# Worked example: densities of states near the Fermi level of crystals of three elements

For this exercise we calculated the densities of states near the Fermi level of 12 crystals of three elements with LDA, using SIESTA, and collected the results in the table. Each crystal structure was first relaxed with PBE+D3(BJ), and the calculations started from these geometries. Mind that the mean atomic mass was not calculated in the same sense as the other columns: it is fixed by the chemical formula.

\begin{tabular}{lrr}
\hline
crystal & DOS within 0.2 eV of the Fermi level (states/eV per atom) & mean atomic mass (u) \\
\hline
ScAgBr4 (R-3m) & 0.96 & 78.74 \\
NbSeS (P-3m1) & 0.90 & 67.98 \\
MoAsF (P-6m2) & 0.79 & 63.29 \\
TaReS4 (P-6m2) & 0.73 & 82.57 \\
NbFeS4 (P-6m2) & 0.69 & 46.17 \\
Ta2WS6 (Cm) & 0.54 & 82.01 \\
NiTeSe (P3m1) & 0.48 & 88.42 \\
ReMoTe4 (Cm) & 0.44 & 132.09 \\
Cu2TeSe (Pmm2) & 0.44 & 83.42 \\
PdTeS (P3m1) & 0.43 & 88.69 \\
PtTeSe (P3m1) & 0.34 & 133.88 \\
Hf2Te3S3 (Pm) & 0.22 & 104.50 \\
\hline
\end{tabular}

Compare the mean atomic mass with the density of states near the Fermi level: where the first is higher, the second is usually lower. The tendency does not hold for ScAgBr4 and NbFeS4. The mean atomic mass of ScAgBr4 is higher, 78.74 u against 46.17 u, but its density of states near the Fermi level, 0.96 states/eV per atom, is higher than that of NbFeS4, 0.69 states/eV per atom. No crystal in the table exceeds ScAgBr4 in density of states near the Fermi level (0.96 states/eV per atom), and none falls below Hf2Te3S3 (0.22 states/eV per atom).